This table holds maximum gap near the Fermi level and distance to the site's neighbours for 14 point defects in crystals that contain gallium. The calculations used PBE as implemented in the unnamed plane-wave code.

```
crystal	crystal structure	defect	max. gap near the Fermi level (eV)	mean distance to neighbours (Å)
Be2Al3GaO8	Pm	Si-doped, cell of 42 atoms	2.93	1.6513
AlGa2As2P	P3m1	Te-doped, cell of 24 atoms	0.63	2.7079
GaIn3Se3S	–	8.33% Pb, sheet	0.98	2.8883
Sc2GaInN4	P3m1	O-doped, cell of 32 atoms	1.24	2.1961
Ga2In3P5	R3m	Pb-doped, cell of 30 atoms	0.27	2.6781
Ga4In3As2P5	Cm	S-doped, cell of 28 atoms	0.32	2.5479
AlGa4InN6	Cm	O-doped, cell of 36 atoms	1.31	2.0560
GaInP2	R3m	Cd-doped, cell of 28 atoms	0.49	2.5312
ScGa2N3	P6_3mc	C-doped, cell of 48 atoms	1.24	2.0707
AlGa4In3P8	Pm	Si-doped, cell of 32 atoms	0.63	2.3298
Al2GaInSb4	P-4m2	6.25% Ge	0.24	2.5875
LuGaIn2O6	R3	N-doped, cell of 40 atoms	0.77	2.2342
Al2Ga5As6P	R3m	Si-doped, cell of 42 atoms	0.53	2.4306
Ga3As2P	P3m1	5.56% Bi, +0.5% biaxial strain in the (0001) plane	0.31	2.6575
```

Across the table, the maximum gap near the Fermi level ranges from 0.24 eV for Al2GaInSb4 with 6.25% Ge to 2.93 eV for Si-doped Be2Al3GaO8. In most cases, the crystal with the larger distance to the site's neighbours has the smaller maximum gap near the Fermi level. GaIn3Se3S with 8.33% Pb and S-doped Ga4In3As2P5 break the trend. With 2.8883 Å, the distance to the site's neighbours of GaIn3Se3S with 8.33% Pb is larger than the 2.5479 Å of S-doped Ga4In3As2P5. The maximum gap near the Fermi level of GaIn3Se3S with 8.33% Pb is larger, though: 0.98 eV against 0.32 eV. The same holds for Te-doped AlGa2As2P and Al2GaInSb4 with 6.25% Ge. Te-doped AlGa2As2P has a larger distance to the site's neighbours than Al2GaInSb4 with 6.25% Ge (2.7079 Å and 2.5875 Å). Its maximum gap near the Fermi level, however, is larger (0.63 eV and 0.24 eV). Of the crystals, 7 contain phosphorus. Their mean maximum gap near the Fermi level is 0.45 eV, against 1.24 eV for the others.